**Palladium-doped crystals and their density of states near the Fermi level, change in volume per atom and distance to the site's neighbours**

This covers 7 palladium-doped crystals. For each one the table gives density of states near the Fermi level, change in volume per atom and distance to the site's neighbours, calculated with r2SCAN in the unnamed code.

\begin{tabular}{lrrrrr}
\hline
crystal & crystal structure & defect & DOS within 0.4 eV of the Fermi level (states/eV per atom) & change in volume (\%) & mean distance to neighbours (Å) \\
\hline
BaPtSi3 & I4mm & Pd-doped, cell of 25 atoms & 0.31 & 0.256 & 2.5227 \\
AlInIr6 & P4/mmm & Pd-doped, cell of 32 atoms & 0.90 & 0.126 & 2.8042 \\
Pt3Rh & P4/mmm & Pd-doped, +2.4\% biaxial strain in the (001) plane, cell of 32 atoms & 1.56 & -0.093 & 2.7728 \\
Nb & bcc & Pd-doped, cell of 32 atoms & 1.28 & -0.677 & 2.8590 \\
NbN & NiAs type & Pd-doped, cell of 36 atoms & 0.21 & 0.478 & 2.3728 \\
AlRu & CsCl type & Pd-doped, cell of 32 atoms & 0.69 & 0.237 & 2.6301 \\
Ni3Si & Cu3Au type & Pd-doped, cell of 32 atoms & 0.60 & 1.637 & 2.5175 \\
\hline
\end{tabular}

The largest distance to the site's neighbours in the table belongs to Pd-doped Nb (2.8590 Å). The smallest belongs to Pd-doped NbN (2.3728 Å). There is a rough inverse trend. A larger distance to the site's neighbours mostly comes with a smaller change in volume per atom.

The trend breaks for Pd-doped AlInIr6 and Pd-doped Pt3Rh. Their distances to the site's neighbours are 2.8042 Å and 2.7728 Å, their changes in volume per atom 0.126 % and −0.093 %. So Pd-doped AlInIr6 has the larger distance to the site's neighbours but a larger change in volume per atom. Pd-doped BaPtSi3 and Pd-doped Ni3Si are close in distance to the site's neighbours (2.5227 Å, 2.5175 Å) but not in change in volume per atom (0.256 %, 1.637 %).